# A table of single layers with their effective hole mass and effective electron mass

The table lists 11 single layers with their effective hole mass and effective electron mass, calculated with WC in FLEUR MaX-R8.1. Each crystal structure had been relaxed with PBE beforehand.

```json
[
  {"crystal": "HfO2", "hole mass (mₑ)": 1.679, "electron mass (mₑ)": 1.43},
  {"crystal": "MnI2", "hole mass (mₑ)": 0.533, "electron mass (mₑ)": 0.95},
  {"crystal": "CdF2", "hole mass (mₑ)": 2.882, "electron mass (mₑ)": 0.56},
  {"crystal": "CdI2", "hole mass (mₑ)": 0.757, "electron mass (mₑ)": 0.49},
  {"crystal": "WSe2", "hole mass (mₑ)": 0.438, "electron mass (mₑ)": 0.33},
  {"crystal": "HfSe2", "hole mass (mₑ)": 0.174, "electron mass (mₑ)": 0.32},
  {"crystal": "SnI2", "hole mass (mₑ)": 1.012, "electron mass (mₑ)": 0.27},
  {"crystal": "InI", "hole mass (mₑ)": 0.282, "electron mass (mₑ)": 0.23},
  {"crystal": "GeI2", "hole mass (mₑ)": 0.884, "electron mass (mₑ)": 0.23},
  {"crystal": "In2SeS", "hole mass (mₑ)": 4.380, "electron mass (mₑ)": 0.21},
  {"crystal": "Ga2SeS", "hole mass (mₑ)": 2.852, "electron mass (mₑ)": 0.19}
]
```

Among these crystals, HfSe2 has the smallest effective hole mass, 0.174 mₑ, while that of In2SeS is largest, 4.380 mₑ. Knowing the effective hole mass of a crystal in this table says little about its effective electron mass. The 5 crystals that contain iodine have a mean effective hole mass of 0.694 mₑ, the others one of 2.067 mₑ.